### Volume per atom, density and density of states near the Fermi level computed for crystals that contain molybdenum

Calculated quantities: volume per atom, density and density of states near the Fermi level. Set: 6 crystals that contain molybdenum. Method: PBE. Program: GPAW 26.7.0.

| crystal | structure | volume per atom (Å³) | density (g/cm³) | DOS within 0.2 eV of the Fermi level (states/eV per atom) |
|---|---|---|---|---|
| Mo2Ge2SnC | P3m1 | 16.27 | 7.96 | 0.784 |
| Hf2NbMoC4 | Cmm2 | 12.06 | 10.22 | 0.729 |
| TiAl2Mo | I4/mmm | 15.62 | 5.26 | 0.609 |
| AlMo6Si | Pm-3 | 15.03 | 8.71 | 0.517 |
| Ta2WMo3 | Amm2 | 16.55 | 13.94 | 0.515 |
| MoSiGe | I4mm | 14.47 | 7.52 | 0.138 |

The values of density of states near the Fermi level and density in the table are not related in a clear way.